For 13 crystals that contain aluminium, the volume per atom and elastic constant C11 were calculated with PET-OMat-S in UPET 0.3.1, and the results are collected in the following table.

```
crystal    structure  volume per atom (Å³)  C11 (GPa)
LaAl7N8       P4/mmm                 10.17      366.9
InAlN2          R-3m                 10.69      374.4
YScAlN3         P3m1                 11.53      342.8
MnCr3AlGa       P4mm                 12.36      265.0
Al5Rh4Ru        P4/m                 13.47      345.6
MnAlRu6       P4/mmm                 13.62      321.9
Al6NiCu        P-6m2                 15.20      111.2
Al2CuAg2         R3m                 15.97      138.7
AlP        rock salt                 16.22      198.1
AlAs       rock salt                 18.70      148.1
Al2PCl          R-3m                 19.76       76.2
AlBSbAs          R3m                 21.15      146.8
Al4GaSb5         R3m                 30.19       90.7
```

Crystals with a higher elastic constant C11 tend to have a smaller volume per atom. An exception is provided by AlAs and Al6NiCu. The elastic constant C11 is higher for AlAs, at 148.1 GPa compared with 111.2 GPa, yet the volume per atom of AlAs is larger, at 18.70 Å³ compared with 15.20 Å³.